Results for crystals that contain oxygen: refractive index at 589 nm, refractive index at 193 nm and extinction coefficient at 193 nm

This table covers 8 crystals that contain oxygen. For each of them it gives the refractive index at 589 nm, refractive index at 193 nm and extinction coefficient at 193 nm. The values come from r2SCAN (shifted to the evGW@r2SCAN gap) calculations run in VASP 6.6.1.

| crystal | structure | refractive index at 589 nm | refractive index at 193 nm | extinction coefficient at 193 nm |
|---|---|---|---|---|
| Li8GeSnO8 | Amm2 | 1.6 | 1.8 | 0.00 |
| Li3NbO4 | I-43m | 1.9 | 2.3 | 0.00 |
| CaWO4 | I4_1/a | 1.9 | 2.3 | 0.00 |
| Li3BiO4 | I-43m | 1.9 | 1.7 | 0.77 |
| Ba2HfTiO6 | Fm-3m | 2.1 | 2.3 | 1.27 |
| TaAlPb2O6 | P4/mmm | 2.3 | 3.5 | 1.49 |
| HfSnPb2O6 | P4/mmm | 2.4 | 2.7 | 1.39 |
| ZrSnPb2O6 | P4/mmm | 2.5 | 2.9 | 1.76 |

The refractive index at 589 nm and the refractive index at 193 nm tend to rise together. This holds for most, though not necessarily all, entries. An exception appears with Li3BiO4 and Li8GeSnO8. With 1.9, Li3BiO4 has the higher refractive index at 589 nm, while Li8GeSnO8 has 1.6. The refractive index at 193 nm of Li3BiO4, 1.7, is lower than the 1.8 of Li8GeSnO8. The 3 crystals that contain lead have a mean refractive index at 193 nm of 3.0. The others have a mean of 2.1. Sorted by refractive index at 193 nm, the table starts with Li3BiO4 at 1.7. It ends with TaAlPb2O6 at 3.5.